### Calculated volumes per atom for crystals that contain manganese

Listed below are the volumes per atom of 11 crystals that contain manganese. The values were calculated with SevenNet at the SevenNet-l3i5 level. Mean atomic masses were obtained from the formulae rather than from the calculations.

```
crystal    structure  volume per atom (Å³)  mean atomic mass (u)
MnAu       CsCl type                  16.8                125.95
Mn3Co2Pt5       P2/m                  14.1                125.81
MnCd2SeS2       P3m1                  26.1                 70.47
MnFeGe4         I422                  14.6                 66.88
MnNiAs2        P-3m1                  15.3                 65.87
Mn3Ga2Co3       R-3m                  12.1                 60.13
TiMnHg2O6     P4/mmm                  11.8                 60.00
TiMn2       P6_3/mmc                  12.7                 52.58
MnCdO2          R-3m                  12.5                 49.84
Ti2MnCdO6        R-3                  11.7                 35.91
Li2MnCoP2      P-4m2                  13.4                 31.62
```

With 26.1 Å³, the volume per atom of MnCd2SeS2 is the largest in the set. The smallest volume per atom, 11.7 Å³, is calculated for Ti2MnCdO6. A broad positive correlation between mean atomic mass and volume per atom is observed, with a higher mean atomic mass mostly going together with a larger volume per atom.

One counterexample is found in TiMnHg2O6, whose mean atomic mass is higher than that of Li2MnCoP2 (60.00 u against 31.62 u) while its volume per atom is smaller (11.8 Å³ against 13.4 Å³). A similar exception is presented by Mn3Co2Pt5 and MnNiAs2. For Mn3Co2Pt5, a higher mean atomic mass was calculated (125.81 u, compared with 65.87 u for MnNiAs2), but the volume per atom obtained for Mn3Co2Pt5 (14.1 Å³) is smaller than that of MnNiAs2, which amounts to 15.3 Å³. A mean volume per atom of 12.0 Å³ is found for the 3 crystals that contain oxygen, and of 15.6 Å³ for the others.